The c-axis phonon-limited resistivity at 300 K and density of states near the Fermi level given here for 11 crystals of two elements are results of r2SCAN calculations run in the unnamed code.

| crystal | structure | c-axis phonon-limited resistivity at 300 K (μΩ cm) | DOS within 0.2 eV of the Fermi level (states/eV per atom) |
|---|---|---|---|
| V2Pd | P4/nmm | 68.2 | 0.86 |
| TiS | NiAs type | 46.8 | 0.63 |
| NiRu2 | P-62m | 21.2 | 1.13 |
| LaAl4 | I4/mmm | 20.2 | 0.48 |
| V2W | I4/mmm | 20.0 | 1.14 |
| PdSn | NiAs type | 19.4 | 0.45 |
| PtIr3 | P-6m2 | 17.3 | 1.34 |
| AlAg | NiAs type | 10.3 | 0.31 |
| AgAu3 | P-3m1 | 4.7 | 0.27 |
| Cu3Pt | I4/mmm | 2.6 | 0.32 |
| CuAg3 | I4/mmm | 2.2 | 0.27 |

Most crystals with a higher density of states near the Fermi level also show a higher c-axis phonon-limited resistivity at 300 K. PtIr3 has a higher density of states near the Fermi level than TiS, 1.34 states/eV per atom against 0.63 states/eV per atom. Its c-axis phonon-limited resistivity at 300 K is nevertheless lower, 17.3 μΩ cm against 46.8 μΩ cm. Averaged over the 3 crystals that contain silver, the density of states near the Fermi level is 0.28 states/eV per atom. The remaining crystals average 0.79 states/eV per atom.